## Poisson's ratio, Debye temperature, linear thermal expansion coefficient at 300 K and elastic constant C44 across crystals that contain platinum, as calculated

Each of the 16 crystals that contain platinum in this table has its Poisson's ratio, Debye temperature, linear thermal expansion coefficient at 300 K and elastic constant C44 from a PET-OMAD-S calculation run in UPET 0.3.1.

| crystal | Poisson's ratio | elastic Debye temperature (K) | linear thermal expansion at 300 K (×10⁻⁶/K) | C44 (GPa) |
|---|---|---|---|---|
| Be5Pt (F-43m) | 0.17 | 690.10 | 11 | 136.7 |
| PtP2 (Pa-3) | 0.26 | 434.86 | 5 | 77.5 |
| Al3PtRhIr (P4mm) | 0.33 | 354.77 | 10 | 102.8 |
| Al3NiPtRh (P4mm) | 0.36 | 351.14 | 13 | 101.7 |
| PtIrSi (half-Heusler) | 0.34 | 322.98 | 8 | 59.9 |
| Li2AlPt (F-43m) | 0.31 | 319.01 | 15 | 59.8 |
| Cu2Pt (cubic Laves) | 0.36 | 303.27 | 14 | 78.3 |
| ZnPt3 (Cu3Au type) | 0.35 | 266.02 | 10 | 91.7 |
| AgPt (P-3m1) | 0.35 | 259.36 | 11 | 36.5 |
| PtSb2 (Pa-3) | 0.29 | 256.58 | 8 | 47.2 |
| PdPt (P4/mmm) | 0.39 | 249.09 | 10 | 71.6 |
| BaPt2 (cubic Laves) | 0.33 | 214.93 | 12 | 50.4 |
| PtBiSe (P2_13) | 0.34 | 203.16 | 10 | 32.0 |
| AuPt (P4/mmm) | 0.43 | 173.64 | 11 | 41.1 |
| K2PtCl4 (P4/mmm) | 0.24 | 171.40 | 43 | 8.1 |
| Hg2Pt (P4/mmm) | 0.37 | 166.21 | 10 | 31.4 |

Across the table, elastic constants C44 run from 8.1 GPa for K2PtCl4 to 136.7 GPa for Be5Pt. A higher Debye temperature generally goes with a higher elastic constant C44 here, although individual crystals may not follow it. One pair that goes against it is PtIrSi and ZnPt3. Although PtIrSi has the higher Debye temperature, 322.98 K compared with 266.02 K, its elastic constant C44 of 59.9 GPa is lower than the 91.7 GPa of ZnPt3. Among the 3 crystals that contain aluminium, the mean elastic constant C44 is 88.1 GPa, compared with 58.6 GPa among the others.